# Crystals of space group P3m1: calculated band gap and mean nearest-neighbour distance

The band gap and mean nearest-neighbour distance in this table belong to 10 crystals of space group P3m1 and result from calculations with LAK in VASP 6.6.1. The formula alone fixes the mean atomic mass, so this column does not come from the calculations.

| crystal | band gap (eV) | mean nearest-neighbour distance (Å) | mean atomic mass (u) |
|---|---|---|---|
| CdHg2Te3 | 0.000 | 2.91 | 149.40 |
| Ta4PtSnC4 | 0.000 | 2.16 | 108.56 |
| TaW2CN2 | 0.000 | 2.20 | 98.11 |
| HfTi4VN6 | 0.000 | 2.14 | 42.08 |
| InBN2 | 1.334 | 1.72 | 38.41 |
| Si2GeC | 0.000 | 2.07 | 35.20 |
| GaBN2 | 3.994 | 1.66 | 27.14 |
| GaAl3N4 | 4.237 | 1.91 | 25.84 |
| AlBN2 | 5.365 | 1.65 | 16.45 |
| SiC3 | 2.162 | 1.66 | 16.03 |

As the band gap rises, the mean nearest-neighbour distance tends to fall. The tendency breaks for GaAl3N4 and SiC3. With 4.237 eV against 2.162 eV, the band gap of GaAl3N4 is larger, yet its mean nearest-neighbour distance (1.91 Å) is larger than that of SiC3 (1.66 Å).

The 3 crystals that contain boron have a mean band gap of 3.564 eV. The others average 0.914 eV. Only one element changes in AlBN2 5.365 eV, GaBN2 3.994 eV, InBN2 1.334 eV, moving down its group, and each step lowers the band gap.